Calculated longitudinal speed of sound, Young's modulus and minimum optical phonon frequency of crystals that contain gallium

For 11 crystals that contain gallium, the longitudinal speed of sound, Young's modulus and minimum optical phonon frequency were calculated with PET-OMat-S in UPET 0.3.1. The values are given below.

```
crystal       structure  longitudinal speed of sound (km/s)  Young's modulus (GPa)  min. optical phonon at Γ (cm⁻¹)
YSc8AlGa2N12       C2/m                                 8.7                    320                            86.05
Sc4GaB2N7            Cm                                 7.4                    167                            96.38
Li2VGaO4           C2/m                                 6.9                    165                           164.94
Al2GaAsN2         I-4m2                                 6.6                    140                           127.25
Mg3Zn3Ga4N8          C2                                 5.5                    110                            44.07
AlGaS3              R3c                                 6.3                     99                            99.56
AlGa2As3           P3m1                                 5.0                     98                            54.72
GaIn6As6P           R3m                                 4.1                     69                            25.75
Al2GaInSb4           Cm                                 4.0                     62                            36.79
LiGaS2            I-42d                                 5.2                     61                           119.20
AlGaBiP            P3m1                                 3.8                     56                            49.28
```

Where the longitudinal speed of sound is higher, the Young's modulus is mostly higher too. Against the tendency, the Young's modulus of LiGaS2 is lower than that of GaIn6As6P (61 GPa against 69 GPa), although LiGaS2 has the higher longitudinal speed of sound (5.2 km/s against 4.1 km/s).